### Computed effective electron mass and density across crystals of two elements

The table below lists the effective electron mass and density of 14 crystals of two elements, all calculated with r2SCAN+D3(BJ) in VASP.

```
crystal  structure  electron mass (mₑ)  density (g/cm³)
HS        P4_12_12                 1.3             1.74
SiS2        P2_1/c                 0.6             2.25
SiO2          P2_1                 0.5             2.31
GeO2        P6_222                 0.4             3.55
BrF3        Cmc2_1                 1.5             3.77
SeO2          Aea2                 1.3             3.88
Si3N4        Fd-3m                 0.4             4.07
TiBr4         C2/c                 4.3             4.17
SrSe     rock salt                 0.4             4.55
SrO         P4/nmm                 0.4             5.29
OsO4          C2/c                 2.3             5.59
HgI2        Cmc2_1                 0.8             6.24
PdO2     CdI2 type                 0.7             6.82
HgSe        P3_221                 0.6             8.79
```

The effective electron mass does not follow the density in any obvious pattern within this set.